# Maximum gap near the Fermi level, distance to the site's neighbours and change in volume per atom computed for point defects in crystals that contain strontium

We calculated the maximum gap near the Fermi level, distance to the site's neighbours and change in volume per atom of 10 point defects in crystals that contain strontium with PBEsol, using VASP, and the results are collected in the following table.

```
crystal     crystal structure                      defect  max. gap near the Fermi level (eV)  mean distance to neighbours (Å)  change in volume (%)
Sr4Sb2O                I4/mmm                      25% Bi                                 0.3                           2.6048                  -0.3
Sr5CdO6                  Pmmm  Pb-doped, cell of 24 atoms                                 1.6                           2.5935                   0.2
SrLi2Nb2O7               Cmcm  Cl-doped, cell of 24 atoms                                 2.2                           2.4804                   6.1
BaSrLi2F6              P4/mmm                      25% Cd                                 3.0                           2.4786                  26.5
SrCaF4                   R-3m  La-doped, cell of 24 atoms                                 6.6                           2.4387                   4.4
BaSrZr2O6                Imm2                     16.7% F                                 3.6                           2.2477                   2.4
BaSrHf2O6                Cmmm                     8.33% N                                 2.5                           2.1306                   1.0
BaSr2Ti3O9              P-3m1  Nb-doped, cell of 30 atoms                                 2.0                           1.9823                   1.6
SrLiTiH6                F-43m   V-doped, cell of 36 atoms                                 1.2                           1.8029                  -1.0
SrGaSiH                  P3m1  Al-doped, cell of 36 atoms                                 0.3                           1.7534                   0.2
```

- For most of the crystals, a larger change in volume per atom goes together with a larger maximum gap near the Fermi level.
- Not all crystals follow this pattern. The change in volume per atom is larger for Cl-doped SrLi2Nb2O7 (6.1 %) than for BaSrZr2O6 with 16.7% F (2.4 %), whereas the maximum gap near the Fermi level of Cl-doped SrLi2Nb2O7 (2.2 eV) is smaller than that of BaSrZr2O6 with 16.7% F (3.6 eV).
- Another departure concerns BaSrLi2F6 with 25% Cd, whose change in volume per atom of 26.5 % exceeds the 4.4 % of La-doped SrCaF4, while its maximum gap near the Fermi level of 3.0 eV is smaller than the 6.6 eV obtained for La-doped SrCaF4.